Table of net spin moment per atom outside the frozen 4f shells, formation energy and volume per atom for crystals that contain cadmium

The table lists the net spin moment per atom outside the frozen 4f shells, formation energy and volume per atom of 8 crystals that contain cadmium, calculated with PBE in VASP.

| crystal | net moment per atom, without frozen 4f (μB) | formation energy (eV/atom) | volume per atom (Å³) |
|---|---|---|---|
| TbCr9Cd2 (P4/mbm) | 0.1 | 0.44 | 15.0 |
| DyCd3Fe8 (R3m) | 1.5 | 0.13 | 15.0 |
| TmCr5Cd (P6_3/mmc) | 0.1 | 0.33 | 15.6 |
| Pr6MnCd16Pt7 (Fm-3m) | 0.0 | -0.41 | 21.9 |
| Tm4CdNi (F-43m) | 0.0 | -0.32 | 24.6 |
| Ho7ErCd3Fe (P6_3mc) | 0.0 | -0.18 | 26.5 |
| Sm4CdFe (F-43m) | 0.0 | -0.10 | 26.7 |
| Sm4MnCd (F-43m) | 0.3 | -0.04 | 27.9 |

The formation energy is highest for TbCr9Cd2 (0.44 eV/atom) and lowest for Pr6MnCd16Pt7 (-0.41 eV/atom). In most of the table, where the net spin moment per atom outside the frozen 4f shells is larger, the formation energy is higher as well. DyCd3Fe8 and TbCr9Cd2 run against this tendency. Although the net spin moment per atom outside the frozen 4f shells of DyCd3Fe8 is larger, 1.5 μB as against 0.1 μB, its formation energy (0.13 eV/atom) is lower than that of TbCr9Cd2 (0.44 eV/atom).